## Films with (11-20) faces: work function and mean nearest-neighbour distance

Each row is one of 16 films with (11-20) faces, with its calculated work function and mean nearest-neighbour distance. The method was PBEsol, and the program was GPAW.

| crystal | crystal structure | film | work function (eV) | mean nearest-neighbour distance (Å) |
|---|---|---|---|---|
| LiIr(11-20) | WC type | 6.6 Å | 3.638 | 2.566 |
| SrGe2(11-20) | CdI2 type | 4.1 Å | 3.693 | 2.730 |
| Li3GaIn(11-20) | R3m | 9.0 Å | 3.846 | 2.710 |
| KLiNb2Se4(11-20) | P-3m1 | 5.3 Å | 3.919 | 2.604 |
| TiRh(11-20) | R-3m | 5.9 Å | 3.933 | 2.527 |
| YSi2(11-20) | P6/mmm | 8.1 Å | 3.977 | 2.556 |
| TaInSe2(11-20) | P-6m2 | 10.2 Å | 4.242 | 2.640 |
| TaMoC2(11-20) | P-6m2 | 4.4 Å | 4.273 | 2.078 |
| TiCrSe2(11-20) | P-3m1 | 3.6 Å | 4.326 | 2.484 |
| Ba3Y2Si10(11-20) | – | 10 Å, Y at the surface | 4.343 | 2.695 |
| FeNi(11-20) | WC type | 4.9 Å | 4.391 | 2.398 |
| HfNb2B6(11-20) | – | 9 Å, Hf at the surface | 4.487 | 1.977 |
| CoPd(11-20) | WC type | 5.3 Å | 4.654 | 2.406 |
| WSiC2(11-20) | P3m1 | 6.2 Å | 4.901 | 1.883 |
| CrCuS2(11-20) | R3m | 5.2 Å | 4.989 | 2.238 |
| Al5As3N2(11-20) | – | 9 Å, N at the surface | 5.822 | 2.205 |

Work function and mean nearest-neighbour distance run in opposite directions, as a rule. A larger work function mostly comes with a smaller mean nearest-neighbour distance. One exception is Ba3Y2Si10(11-20). Its work function is larger than that of TiRh(11-20), 4.343 eV against 3.933 eV. Yet its mean nearest-neighbour distance is larger, 2.695 Å against 2.527 Å. A further exception: CoPd(11-20) has a larger work function than TaMoC2(11-20) (4.654 eV vs. 4.273 eV), but its mean nearest-neighbour distance is larger (2.406 Å vs. 2.078 Å). The work function ranges from 3.638 eV for LiIr(11-20) to 5.822 eV for Al5As3N2(11-20). The work function of TaMoC2(11-20) is 4.273 eV, that of Ba3Y2Si10(11-20) is 4.343 eV, nearly the same. The mean nearest-neighbour distance is 2.078 Å for TaMoC2(11-20) but 2.695 Å for Ba3Y2Si10(11-20).